# Crystals of space group P6_3/mmc: elastic constant C13, elastic constant C12, minimum optical phonon frequency and elastic constant C33

The following table covers 14 crystals of space group P6_3/mmc. Their elastic constant C13, elastic constant C12, minimum optical phonon frequency and elastic constant C33 are not measured values but results of MACE-MPA-0 calculations that I carried out with MACE.

| crystal | C13 (GPa) | C12 (GPa) | min. optical phonon at Γ (cm⁻¹) | C33 (GPa) |
|---|---|---|---|---|
| ScHfSi | 58 | 96 | 105.51 | 245.49 |
| Hf4AlN3 | 138 | 119 | 36.20 | 294.03 |
| TiC | 64 | 174 | 270.17 | 484.03 |
| Ta3RuC2 | 171 | 169 | 40.30 | 385.68 |
| Mg2In2O5 | 69 | 134 | 39.94 | 186.42 |
| PaPt3 | 153 | 199 | 68.38 | 285.40 |
| Lu2In3Co | 48 | 56 | -40.91 | 154.31 |
| ScZnTl | 40 | 57 | -65.79 | 125.70 |
| Mg2AlInO5 | 93 | 116 | 45.02 | 257.06 |
| GaAu2 | 94 | 118 | 21.00 | 121.64 |
| Nb2BAs | 171 | 103 | 102.56 | 318.76 |
| CoCuSn | 57 | 131 | 29.23 | 251.92 |
| BeReN2 | 198 | 1296 | -242.08 | 524.75 |
| VHI | 9 | 41 | -195.58 | 60.48 |

The elastic constant C13 ranges from 9 GPa for VHI to 198 GPa for BeReN2. As a tendency, the elastic constant C33 and the elastic constant C13 rise together: the crystals whose elastic constant C33 is higher are mostly those whose elastic constant C13 is higher. CoCuSn does not fit this tendency: its elastic constant C33 is higher than that of GaAu2 (251.92 GPa against 121.64 GPa), yet its elastic constant C13 is lower (57 GPa against 94 GPa). The phonon frequencies are tabulated below. By the usual convention, a negative value marks an imaginary frequency, which indicates that the structure is not stable in this arrangement.